# Net spin moment per atom and degree of spin polarisation near the Fermi level across crystals that contain nickel

I ran 8 crystals that contain nickel through Quantum ESPRESSO at the PBEsol level. The table gives their net spin moment per atom and degree of spin polarisation near the Fermi level.

```
crystal        structure  net moment per atom (μB)  degree of spin polarisation (%)
Co6NiRu               Pm                      1.34                            46.84
VNiP        half-Heusler                      0.59                            58.16
Fe3CoNi             Fmm2                      2.00                            47.19
Fe2Ni2O             Cmmm                      1.51                            58.10
FeNi2Cu              R3m                      0.86                            55.32
Co3Ni2              C2/m                      1.27                            67.75
MnFeNi3Ir3         P-4m2                      0.78                            11.72
FeCoNiCu            Pmm2                      1.20                            55.95
```

The largest net spin moment per atom in the table belongs to Fe3CoNi (2.00 μB). The smallest belongs to VNiP (0.59 μB). I looked for a relation between degree of spin polarisation near the Fermi level and net spin moment per atom. In this table there isn't a clear one. A similar degree of spin polarisation near the Fermi level doesn't mean a similar net spin moment per atom. VNiP has 58.16 % and Fe2Ni2O has 58.10 %, yet their net spin moments per atom are 0.59 μB and 1.51 μB.